### Table of band gaps for crystals that contain gallium

Listed below are 9 crystals that contain gallium together with their band gaps, as obtained from calculations with PBE0@PBE in GPAW. The crystal structures had been relaxed with r2SCAN+D3(BJ) beforehand. No calculation is involved in the mean atomic mass, which is fixed by the chemical formula.

\begin{tabular}{lrrr}
\hline
crystal & structure & band gap (eV) & mean atomic mass (u) \\
\hline
Ga4Se3S & Cm & 2.6 & 68.5 \\
Al5Ga2InTe3Se5 & Pm & 2.2 & 72.9 \\
GaInSeS & R3m & 2.2 & 73.9 \\
Ga2TeSe & Cm & 2.4 & 86.5 \\
Ga3In3TeSe5 & Cm & 1.8 & 89.7 \\
GaIn3Te2S2 & P3m1 & 1.7 & 91.7 \\
Ga2In2TeSe3 & P3m1 & 1.5 & 91.7 \\
Ga4Te3Se & P-6m2 & 1.1 & 92.6 \\
GaTe & C2/m & 2.1 & 98.7 \\
\hline
\end{tabular}

Of all crystals listed, Ga4Se3S shows the largest band gap (2.6 eV). At the other end of the range stands Ga4Te3Se, with 1.1 eV. The data suggest an inverse link between mean atomic mass and band gap, in the sense that a smaller band gap is mostly found together with a higher mean atomic mass. The trend does not hold for all pairs. The mean atomic mass of GaTe is higher than that of Ga2In2TeSe3 (98.7 u against 91.7 u), but its band gap is larger (2.1 eV against 1.5 eV).